**Crystals of space group P3m1 that contain carbon: lattice parameter a and formation energy**

For 16 crystals of space group P3m1 that contain carbon, the lattice parameter a and formation energy given below were obtained from r2SCAN calculations carried out in VASP.

| crystal | a (Å) | formation energy (eV/atom) |
|---|---|---|
| TiMoCN | 2.961 | -0.695 |
| Si3Sn2C | 3.878 | 0.367 |
| TaNbMo2C2 | 3.103 | -0.405 |
| HfTiPC | 3.303 | -0.957 |
| ZrTaC | 3.202 | -0.667 |
| Ta2Mo4CN5 | 2.889 | -0.607 |
| HfNbMo2C2 | 3.120 | -0.453 |
| TiVC | 2.956 | -0.635 |
| SiC5 | 2.726 | 0.381 |
| Si3Ge3SnC | 3.812 | 0.213 |
| TiNb2SiC4 | 3.335 | -0.145 |
| CdGeCO | 3.541 | 0.415 |
| TiSi7C8 | 3.106 | -0.319 |
| Si5Ge5C2 | 3.682 | 0.394 |
| HfWCN | 2.988 | -0.723 |
| SnC5 | 2.670 | 1.178 |

The formation energy shows no systematic dependence on the lattice parameter a for these crystals. No crystal in the table exceeds the formation energy of SnC5 (1.178 eV/atom), and none falls below that of HfTiPC (-0.957 eV/atom). Averaged over the 3 crystals that contain tin, the formation energy is 0.586 eV/atom. For the remaining crystals the mean is -0.340 eV/atom.